**Density and volume per atom of crystals that contain germanium from calculation**

For 15 crystals that contain germanium, we calculated the density and volume per atom with AM05, using VASP 6.6.1. The results are given below. The mean atomic mass is not a calculated result but follows directly from the chemical formula.

| crystal | density (g/cm³) | volume per atom (Å³) | mean atomic mass (u) |
|---|---|---|---|
| TaSiGe (I4mm) | 10.3 | 15.1 | 93.9 |
| LiNi3Cu3Ge (Amm2) | 8.3 | 11.2 | 55.8 |
| Ge2TeSe (P4/mmm) | 6.1 | 23.8 | 88.0 |
| SiGe2Pb (P-4m2) | 6.0 | 26.2 | 95.1 |
| GeC (wurtzite) | 5.8 | 12.1 | 42.3 |
| ZnCdCu4Ge2Se8 (Amm2) | 5.6 | 22.3 | 75.6 |
| ZnCu2GeSe4 (I-42m) | 5.6 | 21.6 | 72.6 |
| Ti3GeC2 (P6_3/mmc) | 5.5 | 12.0 | 40.0 |
| ZrSi2Ge2C (P3m1) | 5.2 | 16.2 | 50.8 |
| SiGe2Sn (P-4m2) | 4.9 | 24.9 | 73.0 |
| SiGe2Sn (Pmm2) | 4.8 | 25.1 | 73.0 |
| SiGe3 (P-4m2) | 4.6 | 22.3 | 61.5 |
| Al2GeC (P6_3/mmc) | 4.4 | 13.1 | 34.7 |
| SiGeO4 (P2_1) | 2.9 | 15.5 | 27.5 |
| Li7Ge2 (Cmmm) | 2.4 | 15.1 | 21.5 |

The density is highest for TaSiGe (10.3 g/cm³) and lowest for Li7Ge2 (2.4 g/cm³). A higher mean atomic mass is, in most cases, accompanied by a higher density. SiGe2Sn (Pmm2) departs from this trend. Its mean atomic mass is higher than that of GeC (73.0 u against 42.3 u), yet its density is lower (4.8 g/cm³ against 5.8 g/cm³). SiGe2Sn (Pmm2) is less dense than GeC although its atoms are heavier, because they take up more room (25.1 Å³ per atom against 12.1 Å³). Although their mean atomic mass is almost equal, at 93.9 u for TaSiGe and 95.1 u for SiGe2Pb, the two differ clearly in density: 10.3 g/cm³ against 6.0 g/cm³. Such calculations leave open whether each crystal can be prepared. Some of them exist only on paper.